Calculated maximum zone-centre phonon frequency without LO shift, density of states near the Fermi level and volume per atom of crystals of space group P4/mmm that contain molybdenum

The table lists maximum zone-centre phonon frequency without LO shift, density of states near the Fermi level and volume per atom for 10 crystals of space group P4/mmm that contain molybdenum, calculated with LDA in VASP.

\begin{tabular}{lrrr}
\hline
crystal & max. phonon at Γ, no LO shift (cm⁻¹) & DOS within 0.2 eV of the Fermi level (states/eV per atom) & volume per atom (Å³) \\
\hline
VMoC2 & 633.3 & 0.5 & 9.38 \\
Al5AgWMo & 360.6 & 0.2 & 14.94 \\
TiTaW2Mo4 & 300.8 & 0.6 & 15.33 \\
Ta3Mo & 205.9 & 1.1 & 16.68 \\
Ru2WMo & 220.7 & 1.0 & 14.20 \\
CuMo & 263.4 & 0.7 & 13.07 \\
Pt2WMo & 227.5 & 0.8 & 14.80 \\
RuMo & 217.4 & 1.0 & 14.12 \\
Rh2WMo & 228.2 & 0.5 & 14.10 \\
PtMo & 193.2 & 0.9 & 14.70 \\
\hline
\end{tabular}

The highest density of states near the Fermi level belongs to Ta3Mo (1.1 states/eV per atom), the lowest to Al5AgWMo (0.2 states/eV per atom). As density of states near the Fermi level rises, maximum zone-centre phonon frequency without LO shift mostly falls. Against this tendency, the density of states near the Fermi level of TiTaW2Mo4 exceeds that of Rh2WMo (0.6 states/eV per atom against 0.5 states/eV per atom), while its maximum zone-centre phonon frequency without LO shift is higher: 300.8 cm⁻¹ against 228.2 cm⁻¹.